**Results for crystals of space group P-6m2: c-axis product of resistivity and mean free path, phonon-limited resistivity at 300 K and maximum zone-centre phonon frequency without LO shift**

Here we summarize PBEsol calculations in the unnamed plane-wave code of the c-axis product of resistivity and mean free path, phonon-limited resistivity at 300 K and maximum zone-centre phonon frequency without LO shift for 8 crystals of space group P-6m2.

```
crystal   c-axis product of resistivity and mean free path (×10⁻¹⁶ Ω m²)  resistivity from phonons at 300 K (μΩ cm)  max. phonon at Γ, no LO shift (cm⁻¹)
Nb2MoCN2                                                          108.06                                      31.09                                   694
Ag2AuSn                                                            12.18                                       8.91                                   158
TiWC2                                                              11.87                                      66.17                                   731
InCu2Sn                                                            11.32                                       5.92                                   228
Mo2SiC                                                             10.74                                      20.85                                   609
ZrNbN2                                                              8.10                                      23.60                                   654
In2Ni3Sn                                                            7.18                                       9.69                                   253
PtIr3                                                               4.20                                      15.54                                   203
```

On the whole, a higher maximum zone-centre phonon frequency without LO shift goes with a higher phonon-limited resistivity at 300 K, but not in every case. The trend does not hold for InCu2Sn and Ag2AuSn. With 228 cm⁻¹ against 158 cm⁻¹, InCu2Sn has the higher maximum zone-centre phonon frequency without LO shift, and still its phonon-limited resistivity at 300 K, at 5.92 μΩ cm, is lower than that of Ag2AuSn, at 8.91 μΩ cm. If we split the table, the 3 crystals that contain carbon come to a mean phonon-limited resistivity at 300 K of 39.37 μΩ cm, compared with 12.73 μΩ cm for the remaining ones. The phonon-limited resistivity at 300 K spans from 5.92 μΩ cm for InCu2Sn to 66.17 μΩ cm for TiWC2.